Crystals of space group P3 that contain oxygen, calculated lattice parameter c, formation energy and band gap

This memo covers 8 crystals of space group P3 that contain oxygen. Their lattice parameter c, formation energy and band gap were calculated with the unnamed plane-wave code using HSE06, and the results are tabulated below.

| crystal | c (Å) | formation energy (eV/atom) | band gap (eV) |
|---|---|---|---|
| Ba2Sc3GaO8 | 9.41 | −3.0269 | 4.78 |
| Ba2GaIn3O8 | 9.37 | −1.8951 | 3.18 |
| Ba2GaFe3O8 | 9.10 | −2.1205 | 3.12 |
| Ba2AlGa3O8 | 9.06 | −2.5099 | 5.01 |
| Ba2Al3InO8 | 9.06 | −2.8088 | 4.57 |
| Ba2ScAl3O8 | 9.02 | −3.1854 | 5.30 |
| Ba2Al3FeO8 | 8.95 | −2.8929 | 4.80 |
| Ba2Al3GaO8 | 8.94 | −2.9470 | 5.41 |

There is a general tendency for the band gap to be smaller where the lattice parameter c is larger. Ba2Sc3GaO8 and Ba2GaFe3O8 are an exception: the lattice parameter c of Ba2Sc3GaO8 is larger (9.41 Å against 9.10 Å), but its band gap of 4.78 eV is larger than that of Ba2GaFe3O8 (3.12 eV). For band gap, the extremes are Ba2Al3GaO8 at 5.41 eV and Ba2GaFe3O8 at 3.12 eV, the former being the largest and the latter the smallest in the table.